Here are 12 crystals that contain carbon. The columns show minimum direct gaps. These are calculated values. The method is HSE06, and the program is VASP 6.6.1. These calculations used fixed structures. They had been relaxed earlier with PBE. The atomic mass values are not results of the calculations. They follow from the composition in the formula.

| crystal | structure | minimum direct gap (eV) | mean atomic mass (u) |
|---|---|---|---|
| SiSnC2 | P3m1 | 2.55 | 43 |
| Si3SnC4 | P3m1 | 3.55 | 31 |
| MgCO3 | Pnma | 6.64 | 17 |
| TiC | zinc blende | 1.14 | 30 |
| Si2PbC3 | Imm2 | 1.54 | 50 |
| Rb2PdC2 | P-3m1 | 2.39 | 60 |
| MgSc2C2 | P-6m2 | 0.71 | 28 |
| CO2 | P6_222 | 8.39 | 15 |
| SnC | P6_3mc | 1.50 | 65 |
| Si5GeC6 | P31m | 3.27 | 24 |
| Si5CN8 | R-3m | 0.72 | 19 |
| AlAgB4C4 | P2/m | 1.27 | 23 |

The mean atomic mass and the minimum direct gap show no clear relation in this table.